Crystals of space group P6_3mc, calculated band gaps

The band gaps shown here for 9 crystals of space group P6_3mc are calculated values. VASP was used, with r2SCAN+D3(BJ) as the method. The calculations were done on structures that had previously been relaxed with PBEsol. The mean atomic mass column is obtained from the formula alone, not from the calculations.

```
crystal,mean atomic mass (u),band gap (eV)
SiGeO4,27.45,4.8
MgTe,75.95,3.2
AlGa2N3,34.74,3.0
ZnS,48.72,2.8
ZnTe,96.49,2.0
CdTe,120.00,1.3
ZnHgSe2,105.98,0.3
NdAuPb,182.80,0.0
SmAuSn,155.35,0.0
```

A tendency can be seen for the band gap to be smaller in crystals whose mean atomic mass is higher. MgTe and AlGa2N3 go against this. Although the mean atomic mass of MgTe (75.95 u) is higher than that of AlGa2N3 (34.74 u), a larger band gap is obtained for MgTe: 3.2 eV against 3.0 eV.